Below are 9 gallium vacancies in crystals that contain gallium with their maximum atomic spin moment and defect formation energy, all computed at the PBE level using VASP 6.6.1.

| crystal | crystal structure | defect | max. spin moment of an atom (μB) | defect formation energy (eV) |
|---|---|---|---|---|
| Ga2NiS4 | – | Ga vacancy, sheet, cell of 27 atoms | 0.975 | 2.7 |
| LuGaIn2O6 | R3 | Ga vacancy, cell of 39 atoms | 0.325 | 9.3 |
| GaIn3N4 | Pm | Ga vacancy, cell of 31 atoms | 0.437 | 6.7 |
| ScGaO3 | Cm | Ga vacancy (6-fold site), cell of 29 atoms | 0.554 | 8.2 |
| MnGa4 | Im-3m | Ga vacancy, cell of 29 atoms | 1.099 | 1.1 |
| Al2GaInN4 | Cm | Ga vacancy (site 1 of 2), cell of 31 atoms | 0.453 | 6.6 |
| AlGa3O6 | Cm | Ga vacancy (site 2 of 3), cell of 39 atoms | 0.625 | 8.9 |
| Ga2SeS | – | Ga vacancy (next to 1 Ga and 3 Se), sheet, cell of 35 atoms | 0.190 | 2.4 |
| Ga3PO7 | R3m | Ga vacancy, cell of 32 atoms | 0.557 | 9.5 |

Of all entries, the Ga vacancy in MnGa4 has the largest maximum atomic spin moment, at 1.099 μB, and the Ga vacancy in Ga2SeS the smallest, at 0.190 μB. No clear link between defect formation energy and maximum atomic spin moment appears in these data. Mean maximum atomic spin moment: 0.405 μB for the 3 crystals that contain indium, 0.667 μB for the others. All defects are taken as neutral. Their energies refer to atoms exchanged with the pure elements.